Table of mean nearest-neighbour distance and effective hole mass for crystals that contain gallium

Ran 11 crystals that contain gallium in GPAW with revPBE. The table lists the resulting mean nearest-neighbour distance and effective hole mass. Mean atomic mass here is a formula value, not an output of the runs.

| crystal | structure | mean nearest-neighbour distance (Å) | hole mass (mₑ) | mean atomic mass (u) |
|---|---|---|---|---|
| AlGa2B3P3N3 | P31m | 1.7924 | 0.41 | 27.8 |
| ScAl2GaN4 | P3m1 | 1.9535 | 0.72 | 28.1 |
| NaGaF4 | I-4m2 | 1.9793 | 3.28 | 28.1 |
| YAl2GaO6 | R3 | 1.9739 | 2.16 | 30.9 |
| GaBP2 | P3m1 | 2.1071 | 0.32 | 35.6 |
| YAlGaN3 | Imm2 | 2.1207 | 0.39 | 37.9 |
| GaAlP2 | P3m1 | 2.4025 | 0.32 | 39.7 |
| GaInO3 | R3c | 2.0312 | 1.57 | 46.5 |
| GaP | zinc blende | 2.4149 | 0.19 | 50.3 |
| Ga8As3P5 | Pm | 2.4311 | 0.15 | 58.6 |
| Al3GaSb2As2 | Cmm2 | 2.5749 | 0.13 | 68.0 |

Crystals with a larger effective hole mass mostly have a smaller mean nearest-neighbour distance. Not without exceptions. Not all pairs follow. For NaGaF4, effective hole mass is 3.28 mₑ and mean nearest-neighbour distance is 1.9793 Å. For AlGa2B3P3N3, effective hole mass is 0.41 mₑ and mean nearest-neighbour distance is 1.7924 Å. So the larger effective hole mass comes with the larger mean nearest-neighbour distance here. 5 crystals contain phosphorus. Their mean effective hole mass is 0.28 mₑ. The others average 1.38 mₑ.